Using the unnamed code at the PBE level, the densities were obtained for 14 crystals of space group Pm. They are listed below. The mean atomic mass is fixed by the formula and is not an output of the calculations.

```
crystal         density (g/cm³)  mean atomic mass (u)
NiPt7Si7Ge                11.57                   106
CoPt5Si5Ge                11.94                   104
PdPtSiGe                  10.44                   101
NiPt3Si3Ge                11.10                   100
TiNb3Ru5Mo                 9.94                    93
Ni3Pd2Pt2IrSi4            11.20                    90
Al2In2BiSbP2               4.91                    85
AlTlAsP                    5.44                    84
AlCu3Ag3Sn                 8.52                    82
Hf2Ti2VSi3                 7.38                    73
Ni4SiGe3                   7.47                    60
HfGeSn4N8                  6.06                    60
Li2Sb2SeS3                 3.93                    54
ZrSi2Ge2SnN8               4.63                    37
```

The density ranges from 3.93 g/cm³ for Li2Sb2SeS3 to 11.94 g/cm³ for CoPt5Si5Ge. The mean atomic mass and the density tend to rise together. The tendency does not hold for Al2In2BiSbP2 and Ni4SiGe3. Although Al2In2BiSbP2 has the higher mean atomic mass of the two (85 u, 60 u), its density of 4.91 g/cm³ is lower than the 7.47 g/cm³ of Ni4SiGe3. The heavier atoms of Al2In2BiSbP2 would by themselves raise its density, but each occupies 28.589 Å³ against 13.355 Å³ in Ni4SiGe3, and this makes Al2In2BiSbP2 the less dense crystal. Splitting the table, the 5 crystals that contain platinum average 11.25 g/cm³ in density, while the others average 6.48 g/cm³.